### Crystals that contain lutetium: formation energy, volume per atom, band gap and density

The following values of the formation energy, volume per atom, band gap and density refer to 8 crystals that contain lutetium and were obtained from revPBE calculations performed with SIESTA.

```
crystal	structure	formation energy (eV/atom)	volume per atom (Å³)	band gap (eV)	density (g/cm³)
LuYTa2O8	P2	-3.17	12.73	4.10	8.2
LuScTa2O8	P2	-3.12	12.55	4.02	7.8
LaLuTaAsO8	Cm	-2.61	13.11	2.01	7.4
Lu2TaAsO8	Cm	-2.57	12.53	2.22	8.1
LuGa3O6	R3	-2.04	11.33	2.34	7.0
LuAlSn	Imma	-0.28	23.18	0.00	7.7
LuGaSn	Imma	-0.28	24.16	0.00	8.3
Lu2MgC2	P-3m1	-0.04	15.67	0.00	8.4
```

The volume per atom ranges from 11.33 Å³ for LuGa3O6 to 24.16 Å³ for LuGaSn. For most pairs of crystals in the table, the one with the larger band gap has the smaller volume per atom. LuYTa2O8 and Lu2TaAsO8 illustrate that the relation is not strict: LuYTa2O8 has the larger band gap of the two (4.10 eV against 2.22 eV), yet the larger volume per atom (12.73 Å³ against 12.53 Å³). Of the crystals listed, 5 contain oxygen. Their volume per atom averages 12.45 Å³, while the remaining crystals average 21.00 Å³.

With revPBE, calculated band gaps tend to fall below measured values.